# Calculated effective hole mass, effective electron mass and band gap of crystals that contain titanium

Calculated values (mBJ, VASP 6.6.1) of the effective hole mass, effective electron mass and band gap for 15 crystals that contain titanium follow. The geometries come from a prior relaxation with PBEsol.

```
crystal        structure  hole mass (mₑ)  electron mass (mₑ)  band gap (eV)
TiSi2SnO8          I-4m2             2.4                5.66            3.7
TiNi4SiO8          F-43m             1.8                4.61            3.4
Sr3HfTi2O9         P-3m1             1.4                0.87            3.3
Zr2TiSnPb4O12       I4mm             0.7                0.67            3.3
TiSnPb2O6           I4mm             0.7                0.46            3.0
HfTiSn2O8          I-42m             3.4                0.63            3.7
HfTiGe2O6           I4mm             0.7                0.46            2.3
TiSO               P2_13             0.7                1.42            2.0
Sr3ZrTi2O9         P-3m1             1.4                0.79            3.2
TiZn2GeO6             R3             2.9                1.67            3.3
HfTiPb2O6           Imm2             0.6                1.21            3.1
TiO2            I4_1/amd             1.9                0.84            3.2
TiSi4C5              R3m             0.8                0.84            1.5
Ti3SiO8             C2/m             2.3                1.10            2.5
TiPbTeO2            P4mm             0.5                0.70            0.5
```

The mean band gap is 3.4 eV among the 4 crystals that contain tin and 2.6 eV among the rest. Crystals with a larger effective hole mass mostly have a larger band gap as well. Ti3SiO8 goes against this: its effective hole mass is larger than that of Zr2TiSnPb4O12 (2.3 mₑ against 0.7 mₑ), yet its band gap is smaller (2.5 eV against 3.3 eV).